Results for films that contain aluminium: work function, mean nearest-neighbour distance and band gap

The calculations used PBE as implemented in GPAW. They were carried out for 12 films that contain aluminium. The table gives the resulting work function, mean nearest-neighbour distance and band gap.

| crystal | crystal structure | film | work function (eV) | mean nearest-neighbour distance (Å) | band gap (eV) |
|---|---|---|---|---|---|
| Ba2AlAs(010) | Amm2 | 7.6 Å | 2.904 | 3.024 | 0.0 |
| BaAl2Pb2(100) | – | 9 Å, Pb at the surface | 3.432 | 2.915 | 0.0 |
| BaAl4(100) | – | 9 Å, Al at the surface | 3.473 | 2.862 | 0.0 |
| CaAlSi(11-20) | – | 10 Å, Ca at the surface | 4.090 | 2.696 | 0.0 |
| AlCu(001) | Pmmn | 15.5 Å | 4.191 | 2.567 | 0.0 |
| AlInCu(110) | – | 8 Å, In at the surface | 4.201 | 2.517 | 0.0 |
| TiAl6Mo(010) | C2/m | 3.8 Å | 4.232 | 2.622 | 0.0 |
| Al4CuRh(100) | I422 | 9.1 Å | 4.280 | 2.495 | 0.0 |
| AlNi(001) | P2_13 | 9.3 Å | 4.358 | 2.411 | 0.0 |
| Ti2AlPt2Si3(010) | – | 9 Å, Al at the surface | 4.511 | 2.453 | 0.0 |
| AlCu3(111) | – | 8 Å, Al at the surface | 4.651 | 2.588 | 0.0 |
| AlRh(110) | CsCl type | 6.4 Å | 4.750 | 2.573 | 0.0 |

Ba2AlAs(010) has the largest mean nearest-neighbour distance of the table, 3.024 Å. AlNi(001) has the smallest, 2.411 Å. Where the mean nearest-neighbour distance is larger, the work function is mostly smaller. An exception appears with AlCu3(111) and AlInCu(110). With 2.588 Å, AlCu3(111) has the larger mean nearest-neighbour distance, while AlInCu(110) has 2.517 Å. The work function of AlCu3(111), 4.651 eV, is larger than the 4.201 eV of AlInCu(110). The tendency also fails for AlRh(110) relative to Al4CuRh(100). Here AlRh(110) is the crystal with the larger mean nearest-neighbour distance, 2.573 Å as opposed to 2.495 Å. Its work function, however, is larger than that of Al4CuRh(100), with 4.750 eV as opposed to 4.280 eV.